The surface energy, density of states near the Fermi level and mean nearest-neighbour distance of 11 films with (100) faces were computed with PBE in the unnamed code. The table collects the results.

\begin{tabular}{lrrrrr}
\hline
crystal & crystal structure & film & surface energy (J/m²) & DOS within 0.2 eV of the Fermi level (states/eV per atom) & mean nearest-neighbour distance (Å) \\
\hline
IrO2(100) & P4\_2/mnm & 9.1 Å & 1.94 & 0.8 & 1.96 \\
LiTiO2(100) & I4\_1/amd & 10.2 Å & 0.92 & 0.4 & 1.99 \\
ZrTi2O(100) & Cmmm & 11.7 Å & 1.77 & 1.0 & 2.14 \\
Co2Cu(100) & I4/mmm & 6.4 Å & 2.12 & 0.9 & 2.40 \\
Cu3SbSe4(100) & I-42m & 8.6 Å & 0.49 & 0.7 & 2.41 \\
FeMoAs2(100) & Pmn2\_1 & 10.0 Å & 1.40 & 0.7 & 2.42 \\
Nb3Co8(100) & C2/m & 12.0 Å & 2.61 & 1.2 & 2.49 \\
NbMo5(100) & P2/m & 8.3 Å & 3.10 & 0.9 & 2.59 \\
ZrHfSi2(100) & P2\_1/m & 15.9 Å & 1.81 & 0.5 & 2.61 \\
GaBi(100) & P4/nmm & 7.0 Å & 0.40 & 0.6 & 2.88 \\
MgIn3(100) & I4/mmm & 9.2 Å & 0.45 & 0.5 & 3.23 \\
\hline
\end{tabular}

There is a tendency for the surface energy to increase with the density of states near the Fermi level. The tendency does not hold for Cu3SbSe4(100) and ZrHfSi2(100). Although the density of states near the Fermi level of Cu3SbSe4(100) is higher (0.7 states/eV per atom against 0.5 states/eV per atom), its surface energy is lower (0.49 J/m² against 1.81 J/m²). A second deviation occurs for GaBi(100) and LiTiO2(100). Although the density of states near the Fermi level of GaBi(100) is higher (0.6 states/eV per atom against 0.4 states/eV per atom), its surface energy is lower (0.40 J/m² against 0.92 J/m²).